**Mean nearest-neighbour distance and density for crystals that contain bismuth**

For this exercise, 12 crystals that contain bismuth were calculated with MACE-MPA-0 in MACE, and the table gives their mean nearest-neighbour distance and density.

```
crystal         structure  mean nearest-neighbour distance (Å)  density (g/cm³)
Al3BiO6                Cm                               1.8767              5.3
KSrSnBiO6           F-43m                               2.2488              6.2
LaGa2BiO6           P-3m1                               2.0339              6.8
La2MgBiO6             R-3                               2.1709              6.9
TiAlBi2O6             R-3                               2.0459              8.2
GaFeBi2O6              R3                               2.0454              8.3
InAgBi2             P-6m2                               3.0017              9.0
Co3Bi2P2             C2/m                               2.3399              9.2
Ni6Sn2BiSb           Pmm2                               2.5203              9.4
In3Ni8Bi            P-6m2                               2.5426              9.8
LuNiBi       half-Heusler                               2.7729             11.2
Ta4Fe4BiSb3         P-43m                               2.5571             12.2
```

In this set, no crystal has a mean nearest-neighbour distance above that of InAgBi2 (3.0017 Å), and none has one below that of Al3BiO6 (1.8767 Å). Crystals with a larger mean nearest-neighbour distance mostly have a higher density as well. Check KSrSnBiO6 and GaFeBi2O6 for yourself. KSrSnBiO6 has the larger mean nearest-neighbour distance (2.2488 Å, against 2.0454 Å for GaFeBi2O6), yet its density (6.2 g/cm³) is lower than that of GaFeBi2O6 (8.3 g/cm³). Compare Ni6Sn2BiSb with Ta4Fe4BiSb3. Their mean nearest-neighbour distances are almost equal, 2.5203 Å and 2.5571 Å, while their densities differ clearly: 9.4 g/cm³ against 12.2 g/cm³.